Minimum optical phonon frequency and Young's modulus of crystals that contain zirconium

Using MACE-MPA-0 in MACE, we calculated the minimum optical phonon frequency and Young's modulus of 14 crystals that contain zirconium, and the results are listed below.

```
crystal              min. optical phonon at Γ (cm⁻¹)  Young's modulus (GPa)
Zr2HfVN4 (P4mm)                                 91.0                 302.49
Zr2HfVS8 (C2/m)                                 12.4                  54.29
ScZr3Al12 (P4mm)                                76.7                 182.60
Ba3ZrRu2O9 (P4/mmm)                             73.0                 185.84
ZrTi7N8 (P2/m)                                 130.6                 376.74
KZr2BiO6 (C2/m)                                -58.0                  82.63
Zr5Mn5Si6 (P31m)                                54.7                 141.17
Zr2HfCN2 (P-3m1)                                94.8                 397.94
Zr3NbO8 (I4/mmm)                              -208.1                 238.19
Ba3Zr2SnO9 (P4/mmm)                             66.7                 208.82
Y2ZrCdO6 (P2_1/c)                               42.1                 127.87
ZrV3O8 (C2/m)                                 -151.5                 239.77
Zr4HfCN4 (R-3m)                                 79.9                 374.12
ZrMoN2 (P-3m1)                                 106.3                 291.16
```

The highest minimum optical phonon frequency in the table belongs to ZrTi7N8 (130.6 cm⁻¹). The lowest minimum optical phonon frequency belongs to Zr3NbO8 (-208.1 cm⁻¹). On the whole, minimum optical phonon frequency and Young's modulus go together here: where the minimum optical phonon frequency is higher, the Young's modulus is usually higher too.

Exceptions exist. Take ScZr3Al12: its minimum optical phonon frequency, 76.7 cm⁻¹, is higher than that of ZrV3O8, -151.5 cm⁻¹. Yet its Young's modulus, 182.60 GPa, is lower than that of ZrV3O8, 239.77 GPa. On average, the minimum optical phonon frequency is -39.3 cm⁻¹ for the 6 crystals that contain oxygen, and 80.8 cm⁻¹ for the others.

Any negative entry among the phonon frequencies below marks an imaginary frequency, which tells us this form of the structure is not stable.